Computed work function and density of states near the Fermi level across films with (010) faces

For 10 films with (010) faces, we calculated the work function and density of states near the Fermi level using PBEsol as implemented in CP2K 2026.2, and the results are collected here. The geometries used here come from earlier relaxations with r2SCAN.

| crystal | crystal structure | film | work function (eV) | DOS within 0.2 eV of the Fermi level (states/eV per atom) |
|---|---|---|---|---|
| HfTiSi2(010) | P2_1/m | 7.4 Å | 3.860 | 0.59 |
| TiAl2CoNi2(010) | Amm2 | 8.1 Å | 4.732 | 0.78 |
| NbWMo(010) | Fmm2 | 4.5 Å | 4.677 | 1.06 |
| La5As4P(010) | Immm | 6.1 Å | 3.530 | 0.05 |
| WMo2(010) | Fmmm | 4.4 Å | 4.769 | 1.00 |
| Lu2AlGaB8(010) | Amm2 | 9.2 Å | 4.234 | 0.34 |
| Zr2HfN3(010) | Immm | 4.5 Å | 2.607 | 0.38 |
| Ta2NbCN2(010) | Amm2 | 13.7 Å | 4.649 | 0.39 |
| TiNbCN(010) | C2/m | 7.7 Å | 3.679 | 0.46 |
| NiPdGe2(010) | Pmc2_1 | 18.0 Å | 4.311 | 0.42 |

The work function and the density of states near the Fermi level broadly rise together: where the work function is larger, the density of states near the Fermi level is mostly higher. For Ta2NbCN2(010) and HfTiSi2(010) the pattern is reversed: Ta2NbCN2(010) leads in work function (4.649 eV against 3.860 eV), yet its density of states near the Fermi level is lower (0.39 states/eV per atom against 0.59 states/eV per atom).

WMo2(010) shows the largest work function in the table, at 4.769 eV, while Zr2HfN3(010) shows the smallest, at 2.607 eV. The 3 crystals that contain nitrogen have a mean work function of 3.645 eV, compared with 4.302 eV for the rest. With almost equal work functions of 4.677 eV and 4.649 eV, NbWMo(010) and Ta2NbCN2(010) still differ clearly in density of states near the Fermi level: 1.06 states/eV per atom against 0.39 states/eV per atom.